For 12 sheets that contain gallium, the mean nearest-neighbour distance and band gap were calculated with LDA using GPAW, and the results are collected in the table.

```
crystal	form	mean nearest-neighbour distance (Å)	band gap (eV)
GaGeTe	single layer	2.4864	1.05
GaSbTe2S	single layer	2.7162	0.22
GaTlSeS	single layer	2.4919	0.47
GaSnBiTe4	single layer	2.9396	0.00
GaAgSeS	single layer	2.4103	0.00
Ga2GeTe4	single layer	2.7360	0.00
Ga2GeSe4	single layer	2.5312	0.00
GaInTe2	parallel, Te over a hollow	2.6441	0.78
Ga8TeSe3S4	single layer	2.3965	1.91
GaBCO	single layer	1.7584	1.40
AlGa2In3Se3S3	single layer	2.4581	2.10
Ga2SeS	turned 180°, S over Ga	2.3836	1.69
```

The band gap and the mean nearest-neighbour distance mostly ran in opposite directions: crystals with a larger band gap generally showed a smaller mean nearest-neighbour distance. The tendency did not hold for GaInTe2 and GaAgSeS. Although the band gap of GaInTe2 was larger (0.78 eV, compared with 0.00 eV), its mean nearest-neighbour distance came out larger (2.6441 Å, compared with 2.4103 Å).